Density and mean nearest-neighbour distance of crystals with the half-Heusler structure

Listed below are 16 crystals with the half-Heusler structure with their density and mean nearest-neighbour distance, each worked out in UPET with PET-OMat-S.

| crystal | density (g/cm³) | mean nearest-neighbour distance (Å) |
|---|---|---|
| NaLiS | 1.7 | 2.68 |
| LiMgP | 1.9 | 2.60 |
| LiAlSi | 2.0 | 2.57 |
| LiZnP | 3.6 | 2.49 |
| LiZnAs | 4.6 | 2.58 |
| LiZnN | 4.8 | 2.13 |
| NiSiC | 5.0 | 2.19 |
| MoSO | 5.5 | 2.41 |
| NbFeP | 6.9 | 2.41 |
| DyNiSb | 8.9 | 2.75 |
| VOsSb | 10.7 | 2.64 |
| CePtBi | 11.2 | 2.97 |
| GaCuPt | 11.2 | 2.51 |
| LuNiBi | 11.2 | 2.77 |
| CuAgPt | 11.9 | 2.55 |
| PtWSi | 12.9 | 2.57 |

Knowing the density of a crystal here tells you little about its mean nearest-neighbour distance. Of all the crystals in the table, CePtBi has the largest mean nearest-neighbour distance at 2.97 Å, while LiZnN has the smallest mean nearest-neighbour distance at 2.13 Å.